# Calculated band gap, volume per atom and bulk modulus of crystals of three elements

For 7 crystals of three elements, band gap, volume per atom and bulk modulus were calculated with rSCAN in VASP and are tabulated below. The mean atomic mass is taken from the formula rather than computed.

\begin{tabular}{lrrrr}
\hline
crystal & band gap (eV) & volume per atom (Å³) & mean atomic mass (u) & bulk modulus (GPa) \\
\hline
HfPtSi (half-Heusler) & 1.45 & 18.6 & 134 & 176.0 \\
Ti3AuC (Pm-3m) & 0.00 & 14.4 & 71 & 184.2 \\
HfNF (half-Heusler) & 4.41 & 11.1 & 70 & 237.7 \\
NbPbO3 (cubic perovskite) & 0.00 & 13.3 & 70 & 195.8 \\
Si4GeSn (I-4m2) & 0.43 & 22.8 & 51 & 80.6 \\
MgBe2As2 (P-3m1) & 0.79 & 15.8 & 38 & 82.2 \\
MgBe2P2 (P-3m1) & 1.02 & 14.2 & 21 & 94.8 \\
\hline
\end{tabular}

- Crystals whose bulk modulus is higher tend to have a smaller volume per atom.
- Compared with MgBe2As2, HfPtSi has a higher bulk modulus (176.0 GPa, 82.2 GPa) and still a larger volume per atom (18.6 Å³, 15.8 Å³).
- With almost equal bulk moduli of 80.6 GPa and 82.2 GPa, Si4GeSn and MgBe2As2 still differ clearly in volume per atom: 22.8 Å³ against 15.8 Å³.
- With 237.7 GPa, HfNF tops the table in bulk modulus. At the bottom is Si4GeSn, with 80.6 GPa.